Single layers that contain sulfur: net spin moment per atom and mean nearest-neighbour distance

The table lists net spin moment per atom and mean nearest-neighbour distance for 9 single layers that contain sulfur, all calculated with PBEsol in GPAW 26.7.0.

<table>
<tr><th>crystal</th><th>net moment per atom (μB)</th><th>mean nearest-neighbour distance (Å)</th></tr>
<tr><td>MnPSeS2</td><td>0.907</td><td>2.1737</td></tr>
<tr><td>CrCoS2Cl2</td><td>0.501</td><td>2.2728</td></tr>
<tr><td>CrGaS2Br2</td><td>0.500</td><td>2.4350</td></tr>
<tr><td>CrCoS2I2</td><td>0.487</td><td>2.3971</td></tr>
<tr><td>NbCrSe3S</td><td>0.391</td><td>2.4208</td></tr>
<tr><td>V2Te3S</td><td>0.252</td><td>2.4948</td></tr>
<tr><td>VTeS</td><td>0.239</td><td>2.4490</td></tr>
<tr><td>VSnS4</td><td>0.119</td><td>2.4006</td></tr>
<tr><td>Ti3WTe6S2</td><td>0.062</td><td>2.5503</td></tr>
</table>

On the whole, the crystals with a larger net spin moment per atom are those with a smaller mean nearest-neighbour distance, with some exceptions. Against the trend, the mean nearest-neighbour distance of CrGaS2Br2 (2.4350 Å) is larger than that of VSnS4 (2.4006 Å), even though the net spin moment per atom of CrGaS2Br2 is larger, 0.500 μB against 0.119 μB. The net spin moment per atom is largest for MnPSeS2 (0.907 μB) and smallest for Ti3WTe6S2 (0.062 μB).